Calculated density of states near the Fermi level, density and formation energy of crystals that contain cobalt

Below we give the density of states near the Fermi level, density and formation energy for 7 crystals that contain cobalt, as calculated with rev-vdW-DF2 in VASP 6.6.1. Unlike the other columns, the mean atomic mass is not a calculated result. It follows from the formula alone.

\begin{tabular}{lrrrr}
\hline
crystal & DOS within 0.2 eV of the Fermi level (states/eV per atom) & mean atomic mass (u) & density (g/cm³) & formation energy (eV/atom) \\
\hline
CoRh (WC type) & 1.2 & 80.92 & 10.73 & 0.0666 \\
VCoN2Cl2 (P-6m2) & 1.0 & 34.80 & 3.81 & -0.3456 \\
CoNiSbI (P3m1) & 0.8 & 91.57 & 6.78 & 0.0613 \\
CoBiS3 (P4mm) & 0.7 & 72.82 & 6.11 & -0.2918 \\
FeCoTeSe (Pmm2) & 0.5 & 80.34 & 6.82 & -0.1797 \\
CoSBr (Pmmn) & 0.3 & 56.97 & 4.86 & -0.6170 \\
Co2NiSi6 (P-3m1) & 0.2 & 38.34 & 4.96 & -0.4492 \\
\hline
\end{tabular}

The table spans density of states near the Fermi level values between 0.2 states/eV per atom, for Co2NiSi6, and 1.2 states/eV per atom, for CoRh. A higher density of states near the Fermi level mostly goes with a higher formation energy in this set. One exception is VCoN2Cl2: its density of states near the Fermi level is higher than that of FeCoTeSe (1.0 states/eV per atom against 0.5 states/eV per atom), yet its formation energy is lower (−0.3456 eV/atom against −0.1797 eV/atom).